The table lists 12 crystals that contain germanium with their density, volume per atom and formation energy, calculated with PBEsol in Quantum ESPRESSO. The mean atomic mass requires no calculation beyond the formula.

<table>
<tr><th>crystal</th><th>structure</th><th>density (g/cm³)</th><th>mean atomic mass (u)</th><th>volume per atom (Å³)</th><th>formation energy (eV/atom)</th></tr>
<tr><td>Ti2SiGeO8</td><td>I-4m2</td><td>4.46</td><td>27.0</td><td>10.07</td><td>-2.5939</td></tr>
<tr><td>MgGeO3</td><td>Cmcm</td><td>5.24</td><td>29.0</td><td>9.19</td><td>-2.1183</td></tr>
<tr><td>ZrTiGe2O8</td><td>I-4</td><td>5.76</td><td>34.4</td><td>9.90</td><td>-2.4955</td></tr>
<tr><td>GeO2</td><td>C2/c</td><td>3.71</td><td>34.9</td><td>15.61</td><td>-1.6180</td></tr>
<tr><td>Si5Ge</td><td>P3m1</td><td>2.89</td><td>35.5</td><td>20.42</td><td>0.0098</td></tr>
<tr><td>SiGe3</td><td>P-6m2</td><td>4.65</td><td>61.5</td><td>21.97</td><td>0.0214</td></tr>
<tr><td>ZrTiGe2</td><td>Pmma</td><td>6.88</td><td>71.1</td><td>17.16</td><td>-0.5933</td></tr>
<tr><td>NiRuGe2</td><td>Pmc2_1</td><td>9.19</td><td>76.3</td><td>13.78</td><td>-0.3322</td></tr>
<tr><td>Pd2SiGe</td><td>Pmc2_1</td><td>8.56</td><td>78.4</td><td>15.21</td><td>-0.5499</td></tr>
<tr><td>Si2Ge3Pb2C</td><td>Fmm2</td><td>6.50</td><td>87.6</td><td>22.36</td><td>0.4256</td></tr>
<tr><td>PtGe3TeSe3</td><td>P4/mmm</td><td>7.72</td><td>97.2</td><td>20.90</td><td>-0.1362</td></tr>
<tr><td>PtRuSiGe</td><td>Pmc2_1</td><td>11.30</td><td>99.2</td><td>14.59</td><td>-0.5647</td></tr>
</table>

- A tendency is seen for the formation energy to be higher in crystals whose volume per atom is larger.
- An exception is GeO2: its volume per atom is larger than that of NiRuGe2 (15.61 Å³ against 13.78 Å³), yet its formation energy is lower (-1.6180 eV/atom against -0.3322 eV/atom).
- Mean formation energy: -2.2064 eV/atom for the 4 crystals that contain oxygen, -0.2149 eV/atom for all others.